# Crystals that contain aluminium and their calculated formation energy and volume per atom

Here are 14 crystals that contain aluminium with their formation energy and volume per atom. Every value comes from a PBE calculation in VASP 6.6.1. PBE usually gives volumes slightly larger than measured, so densities come out slightly too low.

```json
[
  {"crystal": "Al2In3Bi2As3 (R3m)", "formation energy (eV/atom)": -0.12, "volume per atom (Å³)": 31.0},
  {"crystal": "AlInAsN (Pmm2)", "formation energy (eV/atom)": -0.24, "volume per atom (Å³)": 18.8},
  {"crystal": "AlFe2Co3 (P-3m1)", "formation energy (eV/atom)": -0.26, "volume per atom (Å³)": 11.6},
  {"crystal": "ScAl6Cu6 (Immm)", "formation energy (eV/atom)": -0.34, "volume per atom (Å³)": 14.3},
  {"crystal": "DyMn4Al8 (I4/mmm)", "formation energy (eV/atom)": -0.35, "volume per atom (Å³)": 15.1},
  {"crystal": "Al8Sb3P2N3 (P3m1)", "formation energy (eV/atom)": -0.28, "volume per atom (Å³)": 18.6},
  {"crystal": "TiAlRuBiO6 (R3)", "formation energy (eV/atom)": -1.93, "volume per atom (Å³)": 11.5},
  {"crystal": "AlInAsN (P3m1)", "formation energy (eV/atom)": -0.25, "volume per atom (Å³)": 19.4},
  {"crystal": "AlGa2InSb4 (P3m1)", "formation energy (eV/atom)": -0.12, "volume per atom (Å³)": 31.7},
  {"crystal": "Al4CoAgRu2 (R-3m)", "formation energy (eV/atom)": -0.48, "volume per atom (Å³)": 13.6},
  {"crystal": "Ti2Al3Co3 (P-4m2)", "formation energy (eV/atom)": -0.34, "volume per atom (Å³)": 13.3},
  {"crystal": "Al3In3Co2CuAu (Pm)", "formation energy (eV/atom)": -0.15, "volume per atom (Å³)": 17.4},
  {"crystal": "HfTi3Al2C2 (P3m1)", "formation energy (eV/atom)": -0.72, "volume per atom (Å³)": 14.7},
  {"crystal": "Ta3Al3C5 (P6_3/mmc)", "formation energy (eV/atom)": -0.33, "volume per atom (Å³)": 11.2}
]
```

Crystals with a higher formation energy tend to have a larger volume per atom as well, though not in every case. Compare AlFe2Co3 and DyMn4Al8. The formation energy of AlFe2Co3 is higher (-0.26 eV/atom against -0.35 eV/atom), but its volume per atom is smaller (11.6 Å³ against 15.1 Å³).

The same thing happens with Ta3Al3C5 and HfTi3Al2C2. Ta3Al3C5 has the higher formation energy of the two, -0.33 eV/atom compared with -0.72 eV/atom, and still its volume per atom of 11.2 Å³ is smaller than that of HfTi3Al2C2, which is 14.7 Å³. Split the table: the 5 crystals that contain indium average 23.7 Å³ in volume per atom, the remaining ones 13.8 Å³.